Worked example with crystals of space group C222 and their longitudinal speeds of sound

For this exercise we took 6 crystals of space group C222 and calculated their longitudinal speeds of sound with SevenNet-l3i5, using SevenNet 0.13.0. The results are in the table. The mean atomic mass in the table was not a result of the calculations. It followed directly from the chemical formula.

\begin{tabular}{lrr}
\hline
crystal & longitudinal speed of sound (km/s) & mean atomic mass (u) \\
\hline
NiPdSn8 & 2.91 & 111 \\
Hf3NbO8 & 5.49 & 63 \\
Hf2SiGeO8 & 6.39 & 49 \\
HfTi3Si8 & 6.78 & 46 \\
Ti3WO8 & 6.36 & 38 \\
Ti3NbO8 & 6.98 & 30 \\
\hline
\end{tabular}

When we sorted the crystals by mean atomic mass, the longitudinal speed of sound mostly went the other way: where the mean atomic mass was higher, the longitudinal speed of sound was usually lower. The trend breaks for Hf2SiGeO8 and Ti3WO8. Although the mean atomic mass of Hf2SiGeO8 is higher (49 u, compared with 38 u for Ti3WO8), the longitudinal speed of sound of Hf2SiGeO8 is higher (6.39 km/s, compared with 6.36 km/s).